## Sulfur vacancies: gap between filled and empty levels and defect formation energy

For 15 sulfur vacancies, the gap between filled and empty levels and defect formation energy given below were calculated at the PBE+D3(BJ) level using GPAW.

```
crystal     crystal structure                                                                            defect  gap between filled and empty levels (eV)  defect formation energy (eV)
TiS3                   P2_1/m  S vacancy (site 3 of 3), −1% biaxial strain in the (001) plane, cell of 31 atoms                                      0.06                          -0.9
ZrSnSe2S2                P3m1                                        S vacancy (next to 3 Sn), cell of 23 atoms                                      0.30                           1.8
MoS2                 P6_3/mmc               S vacancy, +1% biaxial strain in the (0001) plane, cell of 23 atoms                                      0.12                           1.9
HfSnS4                  P-3m1                                        S vacancy (next to 3 Sn), cell of 23 atoms                                      0.54                           1.9
GaIn3Se2S2                R3m                                         S vacancy (site 2 of 2), cell of 31 atoms                                      0.47                           2.6
Hf2TiS6                 P-3m1                                         S vacancy (site 2 of 3), cell of 35 atoms                                      0.00                           2.7
GaS                      R-3m             S vacancy, +2.4% biaxial strain in the (0001) plane, cell of 51 atoms                                      0.76                           3.3
WMoS4                   P-3m1                                         S vacancy (site 3 of 4), cell of 47 atoms                                      0.10                           3.3
W2MoSe2S4                  Cm                                         S vacancy (site 1 of 4), cell of 26 atoms                                      0.54                           3.3
Mo4SeS7                    Cm                                         S vacancy (site 4 of 7), cell of 23 atoms                                      0.21                           3.4
Mo2SeS3                Pmn2_1                                         S vacancy (site 1 of 3), cell of 23 atoms                                      0.10                           3.4
W2SeS3                  P-6m2                                         S vacancy (site 3 of 3), cell of 35 atoms                                      0.00                           3.6
Hf3SeS5                    Cm                                         S vacancy (site 3 of 5), cell of 26 atoms                                      0.00                           4.0
HfSn3SeS7                P3m1                                         S vacancy (site 1 of 7), cell of 35 atoms                                      0.00                           4.0
Al4Se3S                  P3m1                                                       S vacancy, cell of 31 atoms                                      0.70                           4.0
```

For these crystals, gap between filled and empty levels and defect formation energy vary largely independently of one another.

Only neutral defects are treated here, and the energies assume exchange of atoms with the pure elements.